# Calculated band gaps of crystals with the wurtzite structure

For 13 crystals with the wurtzite structure, we collect here the band gaps as obtained from HSE06@PBE calculations carried out in GPAW 26.7.0. The geometries were taken from an earlier relaxation with PBEsol. The mean atomic mass listed in the table follows from the formula alone and was not computed.

| crystal | band gap (eV) | mean atomic mass (u) |
|---|---|---|
| AgI | 2.451 | 117.39 |
| ZnTe | 2.245 | 96.49 |
| MgTe | 3.276 | 75.95 |
| AlSb | 1.598 | 74.37 |
| CdS | 2.125 | 72.23 |
| AlAs | 2.367 | 50.95 |
| BeSe | 4.067 | 43.99 |
| LiBr | 6.066 | 43.42 |
| GaN | 3.207 | 41.87 |
| AlP | 2.676 | 28.98 |
| AlN | 5.539 | 20.49 |
| LiF | 9.849 | 12.97 |
| BeO | 9.507 | 12.51 |

The band gap ranges from 1.598 eV for AlSb to 9.849 eV for LiF. Crystals with a larger band gap tend to have a lower mean atomic mass.

An example of an exception is provided by AgI and AlSb. The band gap is larger for AgI (2.451 eV) than for AlSb (1.598 eV), but the mean atomic mass is higher for AgI, at 117.39 u against 74.37 u. In the sequence AlN 5.539 eV, AlP 2.676 eV, AlAs 2.367 eV, AlSb 1.598 eV, where only one element changes down a group, each step brings a decrease in band gap.